**The transverse speed of sound and longitudinal speed of sound of crystals that contain germanium**

Calculations with PET-OMat-S, run in UPET 0.3.1, supply the transverse speed of sound and longitudinal speed of sound of the 16 crystals that contain germanium in the table.

| crystal | structure | transverse speed of sound (km/s) | longitudinal speed of sound (km/s) |
|---|---|---|---|
| Li2GeTe3 | Imm2 | 1.31 | 2.75 |
| Ge3Sn2Te4Se | Cm | 1.67 | 2.95 |
| AlNi2Ge | Heusler | 2.30 | 5.24 |
| Ge7Sn5 | R3 | 2.39 | 4.07 |
| SiGeS4 | I-4 | 2.49 | 4.10 |
| Si3GeSn4 | Cm | 2.65 | 4.50 |
| NiPdSiGe | Pmc2_1 | 2.66 | 5.25 |
| Ni4SiGe3 | P2_1/m | 2.70 | 5.32 |
| Ti2TaNi3Ge3 | Amm2 | 2.79 | 5.38 |
| ZrNi6Si3Ge3 | P-6m2 | 3.08 | 5.79 |
| Zr2TaGe6 | C222 | 3.11 | 5.25 |
| Si3GeC2 | P3m1 | 3.74 | 7.33 |
| W2MoSi4Ge2 | Fmm2 | 3.92 | 6.41 |
| Si5GeSnC3 | Cm | 3.93 | 6.49 |
| ZrTi2TaSi6Ge2 | C2 | 3.99 | 6.58 |
| WMoSi3Ge | Amm2 | 4.14 | 6.76 |

On the whole, the longitudinal speed of sound grows with the transverse speed of sound: where the transverse speed of sound is higher, the longitudinal speed of sound is mostly higher too. SiGeS4 and AlNi2Ge run against this trend: SiGeS4 has the higher transverse speed of sound (2.49 km/s against 2.30 km/s), yet its longitudinal speed of sound is lower, 4.10 km/s against 5.24 km/s. Of all entries, WMoSi3Ge shows the highest transverse speed of sound (4.14 km/s), while Li2GeTe3 shows the lowest (1.31 km/s). Averaged over the 10 crystals that contain silicon, the transverse speed of sound comes to 3.33 km/s, compared with 2.26 km/s for the rest.